Unnamed-code calculations with r2SCAN+D3(BJ)-ATM give the formation energy, mean nearest-neighbour distance and lattice parameter c of the 6 crystals of space group C2/c that contain oxygen listed here. The mean atomic mass requires no calculation beyond the formula.

```
crystal,mean atomic mass (u),formation energy (eV/atom),mean nearest-neighbour distance (Å),c (Å)
YTaO4,55.6,-3.593,1.9585,5.05
YNbO4,41.0,-3.494,1.9504,5.08
LaBiO4,68.6,-2.192,2.1182,5.32
NaMgBO3,17.7,-2.650,1.6751,5.47
NaMgGaO3,27.5,-2.122,1.9240,5.50
Ta2O5,63.1,-3.102,1.8896,5.52
```

Among these crystals, Ta2O5 shows the largest lattice parameter c and YTaO4 the smallest, with 5.52 Å and 5.05 Å. Crystals with a larger lattice parameter c mostly have a smaller mean nearest-neighbour distance. Counter to this, the mean nearest-neighbour distance of LaBiO4 (2.1182 Å) is larger than that of YTaO4 (1.9585 Å), although LaBiO4 has the larger lattice parameter c (5.32 Å against 5.05 Å).